# Table: lattice parameter c and density of crystals of space group Fmm2 that contain selenium

This entry records the lattice parameter c and density of 6 crystals of space group Fmm2 that contain selenium. The values came from PBEsol calculations run in SIESTA. Not all of these crystals have necessarily been made. Some exist only on paper, and the calculations did not decide the question.

| crystal | c (Å) | density (g/cm³) |
|---|---|---|
| Li2Ga2TeSe3 | 12.202 | 4.38 |
| Li2Ga2Te3Se | 12.679 | 4.60 |
| Sc2Ag2TeSe3 | 11.523 | 4.99 |
| Ga2Ag2TeSe3 | 12.622 | 5.76 |
| In2Ag2TeSe3 | 12.533 | 5.81 |
| In4Te2SeS | 11.577 | 5.94 |

Li2Ga2Te3Se came out with the largest lattice parameter c (12.679 Å), while Sc2Ag2TeSe3 had the smallest lattice parameter c (11.523 Å). In this table, knowing the density of a crystal said little about its lattice parameter c. The mean lattice parameter c was 12.501 Å among the 3 crystals that contain gallium and 11.878 Å among the rest.